Crystals of space group P4mm that contain oxygen, calculated density and lattice parameter a

For 8 crystals of space group P4mm that contain oxygen we have calculated the density and lattice parameter a with optB86b-vdW+U, and the runs were done in VASP. The results are tabulated below. The mean atomic mass is not a calculated result. It follows directly from the formula.

```
crystal  mean atomic mass (u)  density (g/cm³)  a (Å)
CdSnO2                     66              6.4  3.963
GaCuO2                     41              5.4  3.938
LiGaO2                     27              3.4  3.782
GaInO2                     54              5.6  3.709
GaHgO2                     76              8.5  3.782
MgSnO2                     44              4.1  3.863
CuSnO2                     54              5.7  3.830
ZnSnO2                     54              5.3  3.840
```

Lattice parameter a and mean atomic mass do not appear to be connected in any clear way across these crystals. The lattice parameter a is largest for CdSnO2 (3.963 Å) and smallest for GaInO2 (3.709 Å).